### Table of computed distance to the site's neighbours and maximum gap near the Fermi level for point defects in crystals that contain sulfur

The following table presents the distance to the site's neighbours and maximum gap near the Fermi level of 12 point defects in crystals that contain sulfur, as calculated with LDA using Quantum ESPRESSO 7.5.

```
crystal	crystal structure	defect	mean distance to neighbours (Å)	max. gap near the Fermi level (eV)
Mo2TeSe2S	P3m1	12.5% Sb	2.8103	0.2
ZrTiPb2S2O4	I4mm	Br-doped, cell of 30 atoms	2.6435	1.3
Cd8Se7S	Pm	7.14% As	2.5531	0.3
Cd4Se3S	Cm	16.7% As	2.5508	0.3
RhSbS	P2_13	25% Cl	2.5448	0.4
In2SeS	P-6m2	25% Cd	2.5053	0.4
ZnS	zinc blende	6.25% Ag	2.4125	1.9
ZnAlInS4	I-4	Ge-doped, cell of 35 atoms	2.3954	1.5
Mo2SeS3	–	16.7% P, sheet	2.3944	1.5
BeCdSeS	R3m	Sb-doped, cell of 28 atoms	2.3130	1.2
MoS2	–	8.33% Fe, sheet	2.2506	0.8
Na2SO4	Fddd	16.7% V	1.6980	4.1
```

A larger distance to the site's neighbours is, for the most part, accompanied by a smaller maximum gap near the Fermi level. One deviation concerns ZnS with 6.25% Ag and MoS2 with 8.33% Fe. The distance to the site's neighbours is larger for ZnS with 6.25% Ag, at 2.4125 Å against 2.2506 Å, but the maximum gap near the Fermi level of ZnS with 6.25% Ag, 1.9 eV, is larger than that of MoS2 with 8.33% Fe, 0.8 eV. Another exception concerns Br-doped ZrTiPb2S2O4, whose distance to the site's neighbours of 2.6435 Å is larger than the 2.5053 Å of In2SeS with 25% Cd, while its maximum gap near the Fermi level of 1.3 eV is nonetheless larger than the 0.4 eV of In2SeS with 25% Cd. The distance to the site's neighbours ranges from 1.6980 Å for Na2SO4 with 16.7% V to 2.8103 Å for Mo2TeSe2S with 12.5% Sb.